We start from a table of 10 crystals that contain chlorine. For each one it gives the Poisson's ratio, shear modulus, density and bulk modulus, as calculated with PET-OMat-S+D3(BJ) in UPET 0.3.1.

```json
[
  {"crystal": "Ca3BiCl3", "structure": "Pm-3m", "Poisson's ratio": 0.254, "shear modulus (GPa)": 19, "density (g/cm³)": 3.40, "bulk modulus (GPa)": 32},
  {"crystal": "Cs2Ca2BrCl5", "structure": "I4/mmm", "Poisson's ratio": 0.271, "shear modulus (GPa)": 14, "density (g/cm³)": 3.10, "bulk modulus (GPa)": 25},
  {"crystal": "Zn3CdCl8", "structure": "R-3m", "Poisson's ratio": 0.302, "shear modulus (GPa)": 11, "density (g/cm³)": 3.67, "bulk modulus (GPa)": 24},
  {"crystal": "MgCdCl4", "structure": "P2/m", "Poisson's ratio": 0.294, "shear modulus (GPa)": 10, "density (g/cm³)": 3.25, "bulk modulus (GPa)": 21},
  {"crystal": "AlGaCl6", "structure": "C2", "Poisson's ratio": 0.267, "shear modulus (GPa)": 11, "density (g/cm³)": 2.81, "bulk modulus (GPa)": 20},
  {"crystal": "AlInAg2Cl8", "structure": "P-1", "Poisson's ratio": 0.312, "shear modulus (GPa)": 8, "density (g/cm³)": 3.72, "bulk modulus (GPa)": 20},
  {"crystal": "VCl2", "structure": "CdI2 type", "Poisson's ratio": 0.226, "shear modulus (GPa)": 13, "density (g/cm³)": 3.24, "bulk modulus (GPa)": 19},
  {"crystal": "BaCl2", "structure": "CdI2 type", "Poisson's ratio": 0.118, "shear modulus (GPa)": 16, "density (g/cm³)": 3.13, "bulk modulus (GPa)": 16},
  {"crystal": "HfVCl8", "structure": "P2", "Poisson's ratio": 0.304, "shear modulus (GPa)": 5, "density (g/cm³)": 3.31, "bulk modulus (GPa)": 12},
  {"crystal": "YTaBr5Cl3", "structure": "P1", "Poisson's ratio": 0.311, "shear modulus (GPa)": 5, "density (g/cm³)": 4.12, "bulk modulus (GPa)": 11}
]
```

Of the crystals in the table, YTaBr5Cl3 has the highest density, 4.12 g/cm³, and AlGaCl6 the lowest, 2.81 g/cm³. Crystals with a higher Poisson's ratio mostly have a higher density as well. Check Cs2Ca2BrCl5 and Ca3BiCl3 for yourself. Cs2Ca2BrCl5 has the higher Poisson's ratio (0.271, against 0.254 for Ca3BiCl3), yet its density (3.10 g/cm³) is lower than that of Ca3BiCl3 (3.40 g/cm³).